This table gives the surface energy and mean nearest-neighbour distance of 11 films that contain antimony. Every value was computed with PET-MAD-S 1.6 using UPET 0.3.1.

```
crystal             crystal structure    film  surface energy (J/m²)  mean nearest-neighbour distance (Å)
ScSb(001)                   rock salt  14.7 Å                  0.593                                2.903
Ge2Sb2Te5(010)                     Cm   6.0 Å                  0.084                                2.758
Ga3SbAs2(100)                    Imm2   4.1 Å                  0.507                                2.449
GaSb(110)                      P4/mmm  11.6 Å                  0.415                                2.797
Al2Ga2SbAs3(11-20)                R3m  10.2 Å                  0.687                                2.464
AlIn4Sb3As2(010)                   Cm   6.7 Å                  0.556                                2.623
Al2Ga3SbAs4(11-20)                R3m   4.1 Å                  0.552                                2.427
BaPtSb(11-20)                   P-6m2   9.2 Å                  0.775                                2.867
InAuSb2(11-20)                    R3m   4.5 Å                  0.382                                2.655
AlGa2In2Sb5(11-20)                R3m   6.8 Å                  0.537                                2.699
SnSb(100)                      P4/mmm  12.4 Å                  0.303                                2.913
```

BaPtSb(11-20) has the highest surface energy in the table, at 0.775 J/m², and Ge2Sb2Te5(010) the lowest, at 0.084 J/m². In this set, knowing the mean nearest-neighbour distance of a crystal says little about its surface energy. ScSb(001) and SnSb(100) have nearly the same mean nearest-neighbour distance (2.903 Å and 2.913 Å) but clearly different surface energy: 0.593 J/m² against 0.303 J/m².